What this table holds is the change in volume per atom, distance to the site's neighbours and maximum atomic spin moment of 12 point defects in crystals that contain fluorine. None of it is measured: every value comes from PBEsol calculations run in VASP.

```
crystal   crystal structure                                                              defect  change in volume (%)  mean distance to neighbours (Å)  max. spin moment of an atom (μB)
TiNF                 I4_1md                                          In-doped, cell of 30 atoms                 2.809                             2.13                               0.2
BaSrI2F2             P2_1/m                                           S-doped, cell of 24 atoms                -0.829                             3.06                               0.4
PbF2                   Pnma                                          Ga-doped, cell of 24 atoms                -2.493                             2.37                               0.4
Cs2CuF6               Fm-3m                                                             4.17% O                -0.100                             1.76                               0.5
CaPbF4                 R-3m  In-doped, −1% biaxial strain in the (0001) plane, cell of 24 atoms                -1.150                             2.43                               0.5
BaClF                P4/nmm                                           S-doped, cell of 24 atoms                 0.495                             3.25                               0.5
LiF                  I4/mmm                      25% O, −1.6% biaxial strain in the (001) plane                 2.143                             2.02                               0.7
MgF2                   Pa-3                                                              25% Cu                 1.488                             2.05                               0.7
NaCoF4                 Cmmm                                                               25% O                -2.535                             1.62                               1.9
CrF3                   R-3c                                                              25% Zn                 2.465                             2.01                               2.6
ZrMnF6                Fm-3m                                          In-doped, cell of 32 atoms                -2.407                             2.11                               4.5
EuF2               fluorite                                                             12.5% Y                -0.991                             2.28                               6.7
```

If you run down the column, In-doped TiNF has the largest change in volume per atom at 2.809 %, and NaCoF4 with 25% O has the smallest at -2.535 %. Knowing the change in volume per atom of a crystal here doesn't tell you much about its maximum atomic spin moment, since the two aren't related in any obvious way.